## Results for crystals of space group C2/m: effective hole mass and band gap

We ran revTPSS calculations in VASP for 7 crystals of space group C2/m, and the table gives their effective hole mass and band gap. Before these calculations, the structures were relaxed with r2SCAN. The mean atomic mass needs no calculation, since the formula already fixes it.

```
crystal	mean atomic mass (u)	hole mass (mₑ)	band gap (eV)
RbAuI3	132.6	0.429	0.77
ScAlIn2N4	44.7	0.458	1.46
RbAuCl3	77.8	0.569	0.83
HfSi3O8	32.6	1.487	3.58
HfSn3O8	55.2	1.501	2.13
Zr3HfO8	48.3	1.915	3.75
HfTi3O8	37.5	2.444	2.05
```

Of all entries, Zr3HfO8 has the largest band gap (3.75 eV) and RbAuI3 the smallest band gap (0.77 eV). There is a tendency for the band gap to be larger in crystals whose effective hole mass is larger. Compare HfTi3O8 with HfSi3O8. With 2.444 mₑ, HfTi3O8 has a larger effective hole mass than HfSi3O8 (1.487 mₑ), and still its band gap of 2.05 eV is smaller than that of HfSi3O8, which is 3.58 eV. Compare HfSi3O8 and HfSn3O8. Their effective hole masses are nearly equal (1.487 mₑ against 1.501 mₑ), yet the band gap of HfSi3O8 is 3.58 eV and that of HfSn3O8 is 2.13 eV.